Values of band gaps for 10 crystals of four elements are given below. They were calculated with VASP 6.6.1 at the r2SCAN+rVV10 level. The geometries used here come from a prior HSE06+D3 relaxation. Mean atomic mass comes from the chemical formula, not from the calculations.

```json
[
  {"crystal": "Ga7InTe3Se5 (P3m1)", "band gap (eV)": 0.61, "mean atomic mass (u)": 86.3},
  {"crystal": "In4Sb4Se3S (Cm)", "band gap (eV)": 1.11, "mean atomic mass (u)": 101.3},
  {"crystal": "In4Sb4SeS3 (Cm)", "band gap (eV)": 1.12, "mean atomic mass (u)": 93.5},
  {"crystal": "In2Sb2SeS (Pm)", "band gap (eV)": 1.13, "mean atomic mass (u)": 97.4},
  {"crystal": "CuAgC4N6 (C2/m)", "band gap (eV)": 2.89, "mean atomic mass (u)": 25.3},
  {"crystal": "H2SeC4N (P2_1/c)", "band gap (eV)": 3.03, "mean atomic mass (u)": 17.9},
  {"crystal": "H2C4SN (P2_1/c)", "band gap (eV)": 3.19, "mean atomic mass (u)": 12.0},
  {"crystal": "H2C4NO (P2_1/c)", "band gap (eV)": 3.43, "mean atomic mass (u)": 10.0},
  {"crystal": "H4CN2O (Pnma)", "band gap (eV)": 5.73, "mean atomic mass (u)": 7.5},
  {"crystal": "SiH9C3Cl (P2_1/m)", "band gap (eV)": 6.31, "mean atomic mass (u)": 7.8}
]
```

- In most cases, the crystal with the higher mean atomic mass has the smaller band gap.
- The tendency does not hold for In2Sb2SeS and Ga7InTe3Se5. Here In2Sb2SeS has the higher mean atomic mass, 97.4 u against 86.3 u, but a larger band gap, 1.13 eV against 0.61 eV.
- The mean band gap is 0.99 eV for crystals that contain indium, of which there are 4. For the rest it is 4.10 eV.
- The band gap ranges from 0.61 eV for Ga7InTe3Se5 to 6.31 eV for SiH9C3Cl.